Crystals of space group I-42d: formation energy, elastic constant C33, elastic constant C13 and maximum zone-centre phonon frequency without LO shift

Below are PET-MAD-S 1.6 results for 11 crystals of space group I-42d. The calculations were run in UPET and give the formation energy, elastic constant C33, elastic constant C13 and maximum zone-centre phonon frequency without LO shift of each crystal.

```
crystal,formation energy (eV/atom),C33 (GPa),C13 (GPa),"max. phonon at Γ, no LO shift (cm⁻¹)"
CuBiN2,0.828,171,116.2,493.52
CuSbN2,0.496,194,121.4,638.87
CuAsN2,0.366,243,129.2,746.25
GeSnP2,0.171,47,24.2,351.71
GeSn2N4,0.097,194,83.6,787.10
SiSnP2,0.062,50,31.7,483.87
SiPbAs2,0.008,45,36.0,397.43
SiPbP2,-0.048,52,39.8,490.30
YCuTe2,-0.851,43,43.5,178.39
NaAlTe2,-0.854,20,22.0,329.73
Hf2GeN4,-1.263,324,100.1,813.32
```

Of all crystals listed, Hf2GeN4 has the highest elastic constant C33 (324 GPa). NaAlTe2 has the lowest elastic constant C33 (20 GPa). There is a tendency for elastic constant C33 and maximum zone-centre phonon frequency without LO shift to move in the same direction. Crystals with a higher elastic constant C33 mostly show a higher maximum zone-centre phonon frequency without LO shift. Compare CuAsN2 with GeSn2N4. The elastic constant C33 is 243 GPa for CuAsN2 and 194 GPa for GeSn2N4. The maximum zone-centre phonon frequency without LO shift, however, is 746.25 cm⁻¹ for CuAsN2 and 787.10 cm⁻¹ for GeSn2N4, so that of CuAsN2 is lower. The mean elastic constant C33 is 225 GPa for the 5 crystals that contain nitrogen. It is 43 GPa for all other crystals listed.